Calculated formation energy and effective hole mass of crystals that contain iodine

The table lists the formation energy and effective hole mass of 8 crystals that contain iodine. All values were calculated with SCAN in VASP.

```
crystal,formation energy (eV/atom),hole mass (mₑ)
Ag2PtI3Br (Amm2),-0.25,0.992
K2IBrO6 (R3m),-0.96,0.976
KAgI2 (P-3m1),-1.03,0.866
Mg2PI (P3m1),-0.97,0.451
AlAuAsI (R3m),-0.34,0.297
CsPbI2Br (P4/mmm),-1.36,0.147
CsGeI2Br (P4/mmm),-1.14,0.052
CsSnI2Br (P4/mmm),-1.25,0.040
```

In general, a larger effective hole mass goes with a higher formation energy, with some exceptions. Compare KAgI2 and AlAuAsI. The effective hole mass is 0.866 mₑ for KAgI2 and 0.297 mₑ for AlAuAsI. The formation energy of KAgI2, −1.03 eV/atom, is nevertheless lower than that of AlAuAsI, −0.34 eV/atom.

These calculations do not show whether all of these crystals can be made. Some exist only on paper.